### Calculated values of band gaps for crystals of space group P3_121 that contain oxygen

The band gaps of 6 crystals of space group P3_121 that contain oxygen were computed at the HSE06 level with VASP. The table below gives the results. The crystal structures had been relaxed with r2SCAN before these calculations. No calculation was needed for the mean atomic mass, which followed from the formula.

```
crystal  band gap (eV)  mean atomic mass (u)
FePO4              4.0                 25.14
TiO2               5.1                 26.62
GaPO4              6.7                 27.45
GaAsO4             5.4                 34.77
GeO2               5.5                 34.88
SnO2               3.4                 50.24
```

GaPO4 had the largest band gap, at 6.7 eV, and SnO2 the smallest, at 3.4 eV. Across the entries, the mean atomic mass and the band gap varied without a clear pattern between them.